Calculated shear modulus, volume per atom and Poisson's ratio of crystals of the CsCl type

For 15 crystals of the CsCl type, we worked out the shear modulus, volume per atom and Poisson's ratio. The method was r2SCAN, and the program was GPAW. The table shows the values.

\begin{tabular}{lrrr}
\hline
crystal & shear modulus (GPa) & volume per atom (Å³) & Poisson's ratio \\
\hline
ZnIr & 89.92 & 13.585 & 0.3232 \\
AlNi & 82.21 & 11.773 & 0.3007 \\
CoGe & 41.57 & 12.161 & 0.3931 \\
InPd & 33.86 & 17.457 & 0.3830 \\
YAg & 30.82 & 23.836 & 0.3128 \\
GaPd & 29.79 & 14.570 & 0.4111 \\
AuPt & 29.46 & 16.634 & 0.4297 \\
LaTe & 27.98 & 30.632 & 0.3006 \\
CdAg & 18.62 & 18.679 & 0.4025 \\
LiZn & 18.33 & 14.255 & 0.2949 \\
LiHg & 18.24 & 18.210 & 0.2830 \\
LiMg & 17.63 & 20.314 & 0.2268 \\
CsF & 12.32 & 23.989 & 0.3312 \\
SnTe & 8.75 & 29.073 & 0.4004 \\
KNa & 2.12 & 54.867 & 0.3163 \\
\hline
\end{tabular}

There is a trend in the table. Crystals with a larger volume per atom tend to have a lower shear modulus. YAg and LiZn go against this trend. The volume per atom of YAg is larger (23.836 Å³ against 14.255 Å³). But its shear modulus is higher (30.82 GPa against 18.33 GPa).